# Calculated density of states near the Fermi level and work function of films that contain titanium

For 8 films that contain titanium, the following table gives the density of states near the Fermi level and work function as calculated with r2SCAN+rVV10 in VASP 6.6.1. For the structures, we rely on a prior relaxation with PBEsol.

| crystal | crystal structure | film | DOS within 0.2 eV of the Fermi level (states/eV per atom) | work function (eV) |
|---|---|---|---|---|
| Ti4CuAg(110) | P4/mmm | 4.1 Å | 1.6 | 4.003 |
| TiNi2W(110) | P4/mmm | 3.7 Å | 1.1 | 4.166 |
| TiSiGe(001) | C2/c | 6.5 Å | 0.9 | 4.046 |
| Hf2TiNbSi4(100) | – | 7 Å, Nb at the surface | 0.6 | 4.015 |
| HfTiSi2(100) | – | 7 Å, Ti at the surface | 0.5 | 3.829 |
| TiTaRu2(110) | – | 9 Å, Ta at the surface | 0.5 | 4.854 |
| ZrTiN2(001) | Pmmn | 12.4 Å | 0.5 | 3.104 |
| TiNiSi2(100) | Pmn2_1 | 7.6 Å | 0.4 | 4.394 |

Across the table, the density of states near the Fermi level gives no clear indication of the work function. The work function ranges from 3.104 eV for ZrTiN2(001) to 4.854 eV for TiTaRu2(110).